**Calculated values of density of states near the Fermi level and formation energy for crystals that contain titanium**

Calculations with PBEsol in ABINIT were carried out for 10 crystals that contain titanium. The resulting density of states near the Fermi level and formation energy are summarized in the table. Unlike the other quantities, the mean atomic mass was not calculated but derived from the formula.

| crystal | structure | DOS within 0.2 eV of the Fermi level (states/eV per atom) | mean atomic mass (u) | formation energy (eV/atom) |
|---|---|---|---|---|
| RbTiPBr2 | P-6m2 | 0.261 | 64.82 | -1.08 |
| HfTiN2 | P-6m2 | 0.268 | 63.59 | -1.86 |
| TiTa2NbC4 | R3m | 0.312 | 68.84 | -0.77 |
| TiTaCN | P4/mmm | 0.356 | 63.71 | -1.28 |
| TiWSi2 | Imm2 | 0.363 | 71.97 | -0.37 |
| HfTi3N4 | Pmmm | 0.377 | 47.26 | -1.94 |
| ZrHfTi2N4 | Cm | 0.392 | 52.68 | -1.93 |
| HfTiAl4 | F-43m | 0.393 | 55.71 | -0.39 |
| ZrTiVSi3 | Amm2 | 0.473 | 45.71 | -0.63 |
| HfTiVN3 | P3m1 | 0.486 | 53.22 | -1.67 |

Values of the density of states near the Fermi level range from 0.261 states/eV per atom for RbTiPBr2 to 0.486 states/eV per atom for HfTiVN3. In most cases, the mean atomic mass is lower where the density of states near the Fermi level is higher. One deviation is seen for TiWSi2 compared with HfTiN2: the density of states near the Fermi level is higher for TiWSi2 (0.363 states/eV per atom) than for HfTiN2 (0.268 states/eV per atom), whereas the mean atomic mass of TiWSi2 (71.97 u) is higher than that of HfTiN2 (63.59 u).